Computed maximum atomic spin moment, density and mean nearest-neighbour distance across crystals that contain manganese

The table lists maximum atomic spin moment, density and mean nearest-neighbour distance for 8 crystals that contain manganese. All values were obtained from PBE calculations in VASP 6.6.1.

| crystal | structure | max. spin moment of an atom (μB) | density (g/cm³) | mean nearest-neighbour distance (Å) |
|---|---|---|---|---|
| LiMnF3 | Pccn | 4.583 | 3.335 | 1.977 |
| ZrMn2SnO6 | R3 | 4.378 | 5.644 | 2.077 |
| MnPbS2 | C2/m | 4.261 | 6.244 | 2.708 |
| YMnO3 | R3 | 4.106 | 5.435 | 2.010 |
| Mn2Ni3Au3 | P-4m2 | 3.870 | 12.757 | 2.672 |
| Li4MnCuO4 | P2/m | 3.096 | 3.546 | 1.943 |
| Mn3IrP | P-4m2 | 3.024 | 8.043 | 2.337 |
| TiMn2 | P6_3/mmc | 0.005 | 6.928 | 2.469 |

- Where the mean nearest-neighbour distance is larger, the density is usually higher too.
- For MnPbS2 and Mn3IrP, the trend is reversed: 2.708 Å against 2.337 Å in mean nearest-neighbour distance, but 6.244 g/cm³ against 8.043 g/cm³ in density, so the density of MnPbS2 is lower.
- Among the 3 crystals that contain oxygen, the mean density is 4.875 g/cm³. For all others it is 7.461 g/cm³.
- Densities range from 3.335 g/cm³ for LiMnF3 to 12.757 g/cm³ for Mn2Ni3Au3.

As PBE usually overestimates volumes slightly, the densities obtained are slightly too low.